The table below holds calculated values of substitution energy, change in volume per atom and distance to the site's neighbours for 10 point defects in crystals that contain tin. All of them come from MACE-MPA-0 runs in MACE.

\begin{tabular}{lrrrrr}
\hline
crystal & crystal structure & defect & substitution energy (eV) & change in volume (\%) & mean distance to neighbours (Å) \\
\hline
Si3SnC4 & P-43m & Al-doped, cell of 64 atoms & -2.539 & -0.8 & 2.0040 \\
Ti2SnC & P6\_3/mmc & Ga-doped, cell of 32 atoms & -0.133 & -1.1 & 3.0419 \\
GeSnTeSe & R3m & I-doped, cell of 28 atoms & -0.089 & 0.4 & 3.1287 \\
Si5Ge7Sn2 & Imm2 & Al-doped, cell of 28 atoms & 0.086 & 1.0 & 2.5129 \\
Si2GeSn & P-4m2 & Sb-doped, +0.75\% biaxial strain in the (001) plane, cell of 32 atoms & 0.190 & -0.1 & 2.6416 \\
Si5Sn & P3m1 & In-doped, cell of 24 atoms & 0.365 & -0.1 & 2.5537 \\
Cu2ZnSnSe4 & I-4 & I-doped, cell of 40 atoms & 0.456 & 1.7 & 2.8300 \\
Sn5Se3S2 & C2/m & Sb-doped, cell of 30 atoms & 1.046 & 2.9 & 3.0653 \\
Cu2ZnSnS4 & I-4 & Hg-doped, cell of 32 atoms & 1.439 & 1.9 & 2.5598 \\
GeSn3O8 & Immm & Bi-doped, cell of 24 atoms & 2.576 & 3.3 & 2.1925 \\
\hline
\end{tabular}

The change in volume per atom ranges from -1.1 % for Ga-doped Ti2SnC to 3.3 % for Bi-doped GeSn3O8. A larger change in volume per atom tends to go with a higher substitution energy. Al-doped Si5Ge7Sn2 and In-doped Si5Sn go against this tendency: Al-doped Si5Ge7Sn2 has the larger change in volume per atom (1.0 % against -0.1 %), yet its substitution energy is lower (0.086 eV against 0.365 eV).